This table holds volume per atom, formation energy and density for 18 crystals that contain aluminium. The calculations used PBEsol as implemented in the unnamed code. Mean atomic masses come from the formulas, not from the calculations.

```
crystal,structure,volume per atom (Å³),formation energy (eV/atom),density (g/cm³),mean atomic mass (u)
LuYAl2O6,Imm2,9.992,-3.37,6.88,41
TaAlO4,P-4m2,9.747,-2.80,7.72,45
AlWO4,Cmmm,9.907,-2.52,7.68,46
ScAl3Ga2N6,C2/m,9.163,-1.03,5.28,29
Al5InAsN5,P3m1,12.796,-0.88,4.27,33
Al3InC2O2,P3m1,12.433,-0.83,4.20,31
Al3Ir2,P-3m1,15.434,-0.74,10.01,93
Al5Co2Ru3,Cmmm,12.493,-0.62,7.39,56
AlGaPN,Pm,14.921,-0.58,3.94,35
Al3Ru4Mo,I4/mmm,13.511,-0.54,8.93,73
Al2Ga4P5N,C2,18.296,-0.46,3.79,42
AlAu,P2_1/m,16.867,-0.43,11.02,112
GaAlAs2,Cm,22.754,-0.37,4.50,62
Al3GaSe4,I-42m,21.939,-0.37,4.41,58
NbCrAlC,P6_3mc,12.601,-0.35,6.06,46
AlGa3In2As6,Cm,24.442,-0.26,5.18,76
Al6WMo,P4/mmm,14.881,-0.17,6.16,55
NbAl2W5,P-4m2,15.438,-0.12,14.33,133
```

In volume per atom, ScAl3Ga2N6 sits at the bottom with 9.163 Å³. AlGa3In2As6 sits at the top with 24.442 Å³. In most cases, the crystal with the larger volume per atom also has the higher formation energy. Al3Ir2 is an exception. Its volume per atom is larger than that of NbCrAlC (15.434 Å³ against 12.601 Å³), but its formation energy is lower (-0.74 eV/atom against -0.35 eV/atom). The mean volume per atom is 19.997 Å³ for the 3 crystals that contain arsenic and 13.842 Å³ for the rest.